Calculated values of formation energy and lattice parameter a for crystals of space group P1

For 10 crystals of space group P1, the formation energy and lattice parameter a were calculated with HSE06 using VASP 6.6.1. The results are given in the table below. The mean atomic mass was not calculated but followed directly from the formula of each crystal.

| crystal | formation energy (eV/atom) | a (Å) | mean atomic mass (u) |
|---|---|---|---|
| Pt8SeS7 | -0.57 | 6.4462 | 117 |
| ZnCuAgSnSe4 | -0.50 | 7.0857 | 84 |
| AlGa3Te2Se2S2 | -0.73 | 7.2031 | 71 |
| Cd4SiGe3As4P4 | -0.17 | 6.8682 | 70 |
| GaIn3S6 | -0.67 | 6.8531 | 61 |
| CdCu2GeS4 | -0.51 | 6.6170 | 55 |
| Be2SiGeAs2P2 | -0.34 | 5.2445 | 41 |
| Be2SiGeAsP3 | -0.36 | 5.1863 | 36 |
| Zn4PC4N7 | -0.03 | 5.3776 | 27 |
| Al7GaP4N4 | -0.82 | 5.9785 | 27 |

When the crystals were compared pairwise, the one with the larger lattice parameter a usually also had the higher mean atomic mass. For Cd4SiGe3As4P4 and Pt8SeS7, the relation was reversed: Cd4SiGe3As4P4 had the larger lattice parameter a (6.8682 Å, compared with 6.4462 Å), yet its mean atomic mass (70 u) was lower than that of Pt8SeS7 (117 u). The lattice parameter a was largest for AlGa3Te2Se2S2 (7.2031 Å) and smallest for Be2SiGeAsP3 (5.1863 Å). Averaged over the 5 crystals that contain phosphorus, the lattice parameter a was 5.7310 Å, whereas the average over the rest was 6.8410 Å.